Calculations with HSE06@PBE, run in GPAW, provide the ionisation energy, band gap and electron affinity of the 19 films with (110) faces listed below. Before the calculations, the structures were relaxed with PBE.

```
crystal         crystal structure                     film  ionisation energy (eV)  band gap (eV)  electron affinity (eV)
CsRbGeF6(110)               F-43m                    6.4 Å                   9.884           8.24                   1.643
CdF2(110)                fluorite                    3.9 Å                   9.559           5.22                   4.342
SiGeO4(110)                I4_1md                    8.7 Å                   9.804           4.61                   5.197
Na4H3F(110)                P4/mmm                   12.0 Å                   5.098           4.34                   0.760
ZnBeSe2(110)                I-42d                    7.8 Å                   6.516           3.59                   2.927
MgO(110)                rock salt                    7.5 Å                   5.971           3.46                   2.510
SiSe2(110)                  I-42d                   10.6 Å                   6.828           2.92                   3.906
LiGaO2(110)                P4/mmm                    4.2 Å                   7.165           2.78                   4.388
Na2Se(110)           antifluorite                   19.4 Å                   5.276           2.75                   2.521
SiC(110)              zinc blende         14.0 Å, H-capped                   5.651           2.62                   3.034
Cs2PbCl6(110)               Fm-3m                   11.5 Å                   8.293           2.55                   5.747
HfSnS4(110)                  Imma                    5.2 Å                   6.680           2.12                   4.558
SnPbO2(110)                  Imma                    5.9 Å                   4.986           1.87                   3.114
K3GaP2(110)                  C2/c                   21.8 Å                   3.976           1.76                   2.221
Al2Ga2PN3(110)               Fmm2                    9.5 Å                   5.046           1.70                   3.344
AlAs(110)                       –  12 Å, As at the surface                   5.738           1.68                   4.054
AlSb(110)             zinc blende                   13.2 Å                   5.141           1.26                   3.879
Ga3SbP2(110)                    –  12 Å, Sb at the surface                   4.427           0.80                   3.629
Ba2AgSb(110)              Heusler                   14.8 Å                   3.080           0.59                   2.487
```

As a rule, those crystals whose ionisation energy is higher also have a band gap that is larger. Not every crystal fits. Cs2PbCl6(110) has a higher ionisation energy than Na4H3F(110) (8.293 eV against 5.098 eV), but a smaller band gap (2.55 eV against 4.34 eV). At the upper end of the range of band gaps stands CsRbGeF6(110) with 8.24 eV, and at the lower end Ba2AgSb(110) with 0.59 eV.